### Calculated densities of crystals that contain carbon

The table below lists the densities of 8 crystals that contain carbon, calculated with r2SCAN in GPAW 26.7.0. The mean atomic mass is taken from the formula of each crystal, not from the calculations.

| crystal | structure | mean atomic mass (u) | density (g/cm³) |
|---|---|---|---|
| TiTa2NbC4 | P2/m | 68.84 | 10.455 |
| Al4SeC2S | I-4 | 30.37 | 3.177 |
| GeC | R-3m | 42.32 | 5.696 |
| Ta6C5 | C2/m | 104.16 | 14.419 |
| SiC5 | P3m1 | 14.69 | 3.366 |
| ZrHf2TiC2N2 | P3m1 | 68.51 | 9.732 |
| Si7C | I-42m | 26.08 | 2.513 |
| GeSn5C4 | Imm2 | 71.42 | 6.580 |

Among these crystals, Ta6C5 has the highest density, at 14.419 g/cm³, and Si7C the lowest, at 2.513 g/cm³. In general, the density tends to be higher where the mean atomic mass is higher, though not in every case. Al4SeC2S goes against this trend. Its mean atomic mass is higher than that of SiC5, 30.37 u against 14.69 u. Yet its density is lower, 3.177 g/cm³ against 3.366 g/cm³. That Al4SeC2S is less dense than SiC5 while having heavier atoms is explained by the volume per atom, which is 15.876 Å³ for Al4SeC2S and 7.248 Å³ for SiC5. Density follows directly from mass divided by volume per atom.